Sommerfeld coefficient, maximum instantaneous d-shell moment and quasiparticle mass enhancement of crystals that contain nitrogen

The table lists the Sommerfeld coefficient, maximum instantaneous d-shell moment and quasiparticle mass enhancement of 12 crystals that contain nitrogen, as calculated with PBEsol+DMFT in w2dynamics. All structures had been relaxed beforehand, with r2SCAN. The DMFT results are for the paramagnetic state at 600 K.

```
crystal            Sommerfeld coefficient γ (mJ/(K²·mol of atoms))  max. instantaneous moment of a d shell (μB)  mass enhancement
TaNbCN (Pmm2)                                                 1.32                                          1.6              1.05
Ta2WMoN4 (P3m1)                                               0.75                                          1.7              1.05
Ta2VN3 (R32)                                                  0.10                                          1.6              1.12
TiN (rock salt)                                               1.17                                          1.4              1.18
Nb4N5 (I4/m)                                                  0.49                                          1.6              1.07
Ta2CrRuN2 (P4mm)                                              3.87                                          2.2              1.75
Mg2CrMoN4 (P-3m1)                                             0.23                                          1.9              1.36
TaMoN2 (Pmma)                                                 1.25                                          1.7              1.12
MoN (NiAs type)                                               1.21                                          1.7              1.12
Hf2TiN (Cmmm)                                                 1.65                                          1.6              1.15
CuAsN2 (P1)                                                   0.80                                          0.4              1.01
Hf2NbVN4 (Cm)                                                 0.94                                          1.8              1.48
```

The largest Sommerfeld coefficient in the table is found for Ta2CrRuN2 (3.87 mJ/(K²·mol of atoms)), the smallest for Ta2VN3 (0.10 mJ/(K²·mol of atoms)). No clear relation between Sommerfeld coefficient and quasiparticle mass enhancement is seen in this table.